The table below lists the defect formation energy, outward shift of the neighbours and maximum shift of a host atom of 6 point defects in crystals that contain oxygen, all calculated with PET-OMat-S in UPET.

| crystal | crystal structure | defect | defect formation energy (eV) | mean outward shift of neighbours (Å) | max. shift of a host atom (Å) |
|---|---|---|---|---|---|
| MgZnO2 | P3m1 | Mg-on-Zn antisite, cell of 36 atoms | -2.37 | -0.02 | 0.037 |
| ZnGa2O4 | spinel | Ga-on-Zn antisite, cell of 28 atoms | 0.91 | -0.05 | 0.049 |
| CaMgO4 | P2_1/c | Ca-on-Mg antisite, cell of 24 atoms | -0.47 | 0.15 | 0.169 |
| Sr2ZrSnO6 | I4/m | Zr vacancy, cell of 39 atoms | 16.11 | 0.12 | 0.172 |
| In2O3 | Ia-3 | In vacancy (site 1 of 2), cell of 39 atoms | 8.60 | 0.18 | 0.242 |
| Zn2SiO4 | I-42d | Si vacancy, cell of 27 atoms | 14.20 | 0.22 | 0.374 |

The maximum shift of a host atom and the outward shift of the neighbours mostly rise together here, with a few crystals out of step. For the Ga-on-Zn antisite in ZnGa2O4 and the Mg-on-Zn antisite in MgZnO2 the rule breaks down. The maximum shift of a host atom is 0.049 Å for the Ga-on-Zn antisite in ZnGa2O4 and 0.037 Å for the Mg-on-Zn antisite in MgZnO2, while the outward shift of the neighbours is -0.05 Å for the Ga-on-Zn antisite in ZnGa2O4 and -0.02 Å for the Mg-on-Zn antisite in MgZnO2, so the outward shift of the neighbours of the Ga-on-Zn antisite in ZnGa2O4 is smaller.

Of all the entries, the Si vacancy in Zn2SiO4 has the largest outward shift of the neighbours, at 0.22 Å, and the Ga-on-Zn antisite in ZnGa2O4 has the smallest, at -0.05 Å. If we take only the 3 crystals that contain zinc, the outward shift of the neighbours averages 0.05 Å. Over the remaining crystals it averages 0.15 Å.